# Computed maximum zone-centre phonon frequency without LO shift and lattice parameter a across crystals of space group C222 that contain antimony

We report the maximum zone-centre phonon frequency without LO shift and lattice parameter a of 6 crystals of space group C222 that contain antimony. The values were obtained from PET-OMAD-S calculations in UPET. The calculations do not provide the mean atomic mass. It is obtained from the formula of each crystal.

\begin{tabular}{lrrr}
\hline
crystal & max. phonon at Γ, no LO shift (cm⁻¹) & a (Å) & mean atomic mass (u) \\
\hline
Ga6SbAsP4 & 350.17 & 5.58 & 62 \\
Al6SbAsP4 & 417.87 & 5.61 & 40 \\
AlIn4SbAs6 & 314.60 & 6.11 & 88 \\
AlGa2In3Sb6 & 295.88 & 6.31 & 103 \\
AuPdSb8 & 124.49 & 6.42 & 128 \\
AuSn8Sb & 135.09 & 6.54 & 127 \\
\hline
\end{tabular}

On the whole, the lattice parameter a and the maximum zone-centre phonon frequency without LO shift move in opposite directions, with a larger lattice parameter a mostly matching a lower maximum zone-centre phonon frequency without LO shift. The tendency does not hold for Al6SbAsP4 and Ga6SbAsP4. Although Al6SbAsP4 has a larger lattice parameter a, 5.61 Å compared with 5.58 Å, its maximum zone-centre phonon frequency without LO shift of 417.87 cm⁻¹ is higher than the 350.17 cm⁻¹ of Ga6SbAsP4. Across the table, the lattice parameter a spans from 5.58 Å for Ga6SbAsP4 up to 6.54 Å for AuSn8Sb. For the 3 crystals that contain arsenic, the mean lattice parameter a is 5.77 Å. The remaining crystals average 6.42 Å.